**Computed band gaps for crystals that contain silicon**

For 9 crystals that contain silicon, I ran HSE06 calculations in Quantum ESPRESSO 7.5 and collected the band gaps in the table below. These runs start from structures that had already been relaxed with PBEsol. The calculations do not produce the mean atomic mass. It is taken from the formula.

\begin{tabular}{lrrr}
\hline
crystal & structure & band gap (eV) & mean atomic mass (u) \\
\hline
SiCO4 & C222\_1 & 8.5 & 17.3 \\
Si2CO6 & C2 & 8.2 & 18.2 \\
SiO2 & P3\_121 & 7.6 & 20.0 \\
SiO2 & I-42d & 7.6 & 20.0 \\
ScAlSi2O7 & C2 & 6.7 & 21.8 \\
ZnCu2SiS4 & I-4 & 3.0 & 43.6 \\
TiSi2C3 & P3m1 & 2.1 & 23.3 \\
OsSi & P2\_13 & 1.1 & 109.2 \\
Sr6Si2SO & C2/m & 1.1 & 63.0 \\
\hline
\end{tabular}

There is a tendency for the band gap to be smaller where the mean atomic mass is higher. ZnCu2SiS4 has a higher mean atomic mass than TiSi2C3 (43.6 u vs. 23.3 u), yet the band gap of ZnCu2SiS4 is larger: 3.0 eV vs. 2.1 eV. Split the table into the 6 crystals that contain oxygen and the others: the mean band gap is 6.6 eV for the first group and 2.1 eV for the second.